Computed elastic constant C13 and shear modulus for a set of crystals of three elements

I calculated the elastic constant C13 and shear modulus of 9 crystals of three elements with PBEsol, using the unnamed plane-wave code, and the values are collected below.

| crystal | structure | C13 (GPa) | shear modulus (GPa) |
|---|---|---|---|
| Ta2AgSb3 | P-4m2 | 86 | 72.0 |
| ZrTa6C7 | R-3m | 205 | 227.2 |
| Ga3AlN4 | R-3m | 84 | 166.0 |
| AlIrO4 | I4_1md | 168 | 121.5 |
| LiNbF3 | P6_3/mmc | 39 | 6.7 |
| Zr2TiN | P6_3/mmc | 70 | 70.0 |
| Cd3SeS2 | P-3m1 | 59 | 35.1 |
| TaRhRu2 | P4/mmm | 238 | 152.3 |
| TiCuW | P4/nmm | 130 | 92.1 |

The elastic constant C13 ranges from 39 GPa for LiNbF3 to 238 GPa for TaRhRu2. Crystals with a higher elastic constant C13 mostly have a higher shear modulus as well. An exception to this tendency: AlIrO4 has an elastic constant C13 of 168 GPa, above the 84 GPa of Ga3AlN4, but its shear modulus (121.5 GPa) is lower than that of Ga3AlN4 (166.0 GPa). Averaged over the 3 crystals that contain tantalum, the elastic constant C13 is 176 GPa, against 92 GPa for the rest.